Computed values of volume per atom and minimum direct gap for crystals that contain gallium

The table below lists the volume per atom and minimum direct gap of 15 crystals that contain gallium. All values were calculated with LDA using GPAW. Volumes obtained with LDA are usually slightly smaller than the measured ones, so the densities come out slightly too high.

\begin{tabular}{lrr}
\hline
crystal & volume per atom (Å³) & minimum direct gap (eV) \\
\hline
GaBN2 (P-4m2) & 8.369 & 3.5 \\
AlGa5N6 (P31m) & 11.293 & 2.4 \\
GaBS2 (P-6m2) & 16.514 & 2.2 \\
YAlGa2N4 (Pm) & 12.424 & 1.9 \\
Al2GaP3 (Imm2) & 20.085 & 1.8 \\
Al2GaP3 (I-4m2) & 20.092 & 1.7 \\
AlGa2P3 (I-4m2) & 20.083 & 1.7 \\
ScGa2In3N6 (C2/m) & 10.999 & 1.7 \\
Al2GaAsP2 (Imm2) & 20.811 & 1.5 \\
AlGa3P4 (Amm2) & 20.079 & 1.5 \\
Ga2InP3 (Imm2) & 21.473 & 1.2 \\
LiGaBr4 (Cmmm) & 23.812 & 1.0 \\
GaAlAs2 (R3m) & 22.363 & 0.9 \\
Ga3AlAs4 (P-4m2) & 22.342 & 0.8 \\
AlGa3Sb4 (P-43m) & 27.805 & 0.4 \\
\hline
\end{tabular}

A tendency is seen for the minimum direct gap to decrease as the volume per atom increases: crystals with a larger volume per atom mostly show a smaller minimum direct gap. The tendency does not hold for GaBS2 and ScGa2In3N6. Here GaBS2 has the larger volume per atom (16.514 Å³, against 10.999 Å³ for ScGa2In3N6), but its minimum direct gap, 2.2 eV, is larger than the 1.7 eV found for ScGa2In3N6. Al2GaP3 (I-4m2) and AlGa3P4 constitute a further case in which the tendency is not obeyed. Despite the larger volume per atom of Al2GaP3 (I-4m2) (20.092 Å³, as against 20.079 Å³), the minimum direct gap calculated for Al2GaP3 (I-4m2), 1.7 eV, is larger than the 1.5 eV of AlGa3P4. The 4 crystals that contain nitrogen have a mean volume per atom of 10.771 Å³, while the mean for the remaining crystals is 21.405 Å³. The values of the volume per atom extend from 8.369 Å³, obtained for GaBN2, up to 27.805 Å³, obtained for AlGa3Sb4.